The volume per atom and density of crystals of space group Fmm2 that contain silicon

We look at the volume per atom and density of 7 crystals of space group Fmm2 that contain silicon. The numbers are calculated, not measured. The method is PET-MAD-S 1.6, and the program is UPET. Note the difference in origin: the mean atomic mass is set by the formula, while the other values are calculated.

```
crystal      volume per atom (Å³)  mean atomic mass (u)  density (g/cm³)
W8SiCN6                      10.9                  99.7           15.250
VWMoSi6                      13.0                  55.5            7.084
Si3C                         15.2                  24.1            2.627
NbWMoSi6                     13.7                  60.1            7.304
TaWMoSi6                     13.6                  69.9            8.523
Ti3TaZn2Si2                  14.9                  63.9            7.111
Si3Pb                        26.0                  72.9            4.653
```

Of all crystals in the table, Si3Pb has the largest volume per atom, at 26.0 Å³. The smallest volume per atom belongs to W8SiCN6, at 10.9 Å³. Crystals with a higher density mostly have a smaller volume per atom. This is a tendency, not a strict rule. NbWMoSi6 and VWMoSi6 do not fit the tendency. NbWMoSi6 has a higher density (7.304 g/cm³, against 7.084 g/cm³ for VWMoSi6). Its volume per atom is larger all the same (13.7 Å³, against 13.0 Å³). NbWMoSi6 is denser than VWMoSi6, even with more volume per atom. The explanation lies in the atoms themselves. They weigh 60.1 u on average in NbWMoSi6. In VWMoSi6, they weigh 55.5 u. With density set by mass over volume per atom, this is the full reason. Split the table into two groups. The 4 crystals that contain tungsten average 12.8 Å³ in volume per atom. The rest average 18.7 Å³. In VWMoSi6 13.0 Å³, NbWMoSi6 13.7 Å³, TaWMoSi6 13.6 Å³, one element moves down its group. The volume per atom rises at some steps and falls at others.